My calculations with r2SCAN+rVV10+SOC in the unnamed code gave the change in volume per atom and gap between filled and empty levels of the 6 point defects in crystals that contain oxygen shown in the table.

| crystal | crystal structure | defect | change in volume (%) | gap between filled and empty levels (eV) |
|---|---|---|---|---|
| TiO2 | I4_1/amd | 25% Pd | 1.0 | 1.475 |
| NbAlO4 | C2/m | 25% Ga | 1.5 | 4.022 |
| ZnO | zinc blende | 12.5% Pb | 8.0 | 1.033 |
| GaAgO2 | R-3m | Pb-doped, cell of 52 atoms | 3.0 | 0.000 |
| PbO2 | Pa-3 | 12.5% Ge | -4.4 | 0.063 |
| PbO | P6_3mc | Sb-doped, cell of 32 atoms | -1.2 | 0.000 |

The change in volume per atom and the gap between filled and empty levels do not seem to be related in any clear way here.